**Computed maximum shift of a host atom, defect formation energy and maximum gap near the Fermi level for zinc interstitials**

I calculated the maximum shift of a host atom, defect formation energy and maximum gap near the Fermi level of 7 zinc interstitials with r2SCAN, using VASP, and collect the results in the table below.

| crystal | crystal structure | defect | max. shift of a host atom (Å) | defect formation energy (eV) | max. gap near the Fermi level (eV) |
|---|---|---|---|---|---|
| ZnCdO2 | R3m | Zn interstitial, cell of 29 atoms | 1.916 | 1.11 | 0.21 |
| ZnCd5Se4S2 | P3m1 | Zn interstitial, cell of 37 atoms | 0.131 | 1.99 | 0.60 |
| ZnCd3Se4 | P-43m | Zn interstitial, cell of 33 atoms | 0.164 | 2.11 | 0.85 |
| Zn3SeS2 | P3m1 | Zn interstitial, cell of 37 atoms | 0.302 | 3.31 | 1.24 |
| InGaZnO4 | R3m | Zn interstitial, cell of 29 atoms | 0.755 | 4.11 | 1.34 |
| MgZnO2 | Cm | Zn interstitial, cell of 37 atoms | 0.919 | 4.56 | 1.61 |
| ZnS | wurtzite | Zn interstitial, cell of 37 atoms | 0.132 | 5.40 | 1.63 |

Of the crystals in the table, the Zn interstitial in ZnS has the largest maximum gap near the Fermi level, 1.63 eV, and the Zn interstitial in ZnCdO2 has the smallest, 0.21 eV. The ranking by maximum gap near the Fermi level coincides exactly with the ranking by defect formation energy.

Defect energies are for neutral defects, with atoms taken from or returned to the pure elements.